# Crystals that contain sodium and their effective electron mass and band gap

Listed below are 20 crystals that contain sodium together with their effective electron mass and band gap. These values were obtained from calculations with r2SCAN performed in VASP.

| crystal | structure | electron mass (mₑ) | band gap (eV) |
|---|---|---|---|
| Na4SeS | Amm2 | 0.242 | 2.188 |
| NaGaTe2 | I-42d | 0.250 | 1.965 |
| Na3AuO | Pm-3m | 0.272 | 1.357 |
| Na7Ag2P3 | C2/m | 0.303 | 0.606 |
| NaLaSn2O6 | Imm2 | 0.401 | 2.865 |
| Cs2NaAlCl6 | Fm-3m | 0.451 | 4.899 |
| Cs2NaYF6 | Fm-3m | 0.457 | 8.102 |
| Na6AsPO8 | P23 | 0.481 | 4.149 |
| NaCdF3 | cubic perovskite | 0.493 | 3.248 |
| Cs3NaH4 | Pmmm | 0.494 | 2.045 |
| Na2CaYCuS4 | P-42m | 0.523 | 1.867 |
| K2NaAsCl6 | Fm-3m | 0.562 | 3.398 |
| NaLaTi2O6 | Fm-3m | 0.601 | 2.239 |
| Na2WSnO6 | R-3 | 0.685 | 3.402 |
| Na3YZnSe4 | P-43m | 0.706 | 2.059 |
| Na3Ta2NbB2O12 | Amm2 | 0.716 | 2.837 |
| NaLiTaNbSe6 | Cm | 0.784 | 1.063 |
| Rb2NaTi2AgO6 | C2 | 1.039 | 2.830 |
| Na4PC4N3 | Fmm2 | 1.579 | 3.569 |
| Rb2NaRhF6 | Fm-3m | 2.064 | 2.556 |

- Of the crystals in the table, Cs2NaYF6 had the largest band gap, at 8.102 eV, and Na7Ag2P3 the smallest, at 0.606 eV.
- For these crystals, the band gap was not a useful guide to the effective electron mass, as the two showed no clear relation.
- Averaged over the 3 crystals that contain caesium, the band gap was 5.015 eV, compared with 2.482 eV for the remaining crystals.